The table below lists the effective electron mass, effective hole mass and band gap of 7 crystals that contain oxygen, all calculated with r2SCAN in VASP. Structure relaxation was done separately, with PBE, ahead of the calculations reported here.

| crystal | structure | electron mass (mₑ) | hole mass (mₑ) | band gap (eV) |
|---|---|---|---|---|
| Bi4TeSeO4 | C2/m | 0.159 | 0.4 | 0.32 |
| LuAlGa2O6 | R3 | 0.324 | 2.1 | 3.96 |
| LiBiO2 | P6_3/mmc | 0.416 | 1.6 | 0.88 |
| Li2TaNbO6 | P4/m | 0.472 | 1.7 | 2.42 |
| HfSi2SnO8 | Cm | 0.497 | 4.2 | 3.37 |
| NaLiTaNbO6 | R3 | 1.432 | 3.1 | 3.62 |
| ZrHfSiGeO8 | I-4m2 | 1.671 | 2.8 | 5.24 |

The table spans band gap values from 0.32 eV for Bi4TeSeO4 up to 5.24 eV for ZrHfSiGeO8. Crystals with a larger effective hole mass tend to have a larger band gap as well, though there are exceptions. Counterexample: HfSi2SnO8, effective hole mass 4.2 mₑ, band gap 3.37 eV, against LuAlGa2O6, effective hole mass 2.1 mₑ, band gap 3.96 eV. The effective hole mass is larger for HfSi2SnO8, the band gap smaller.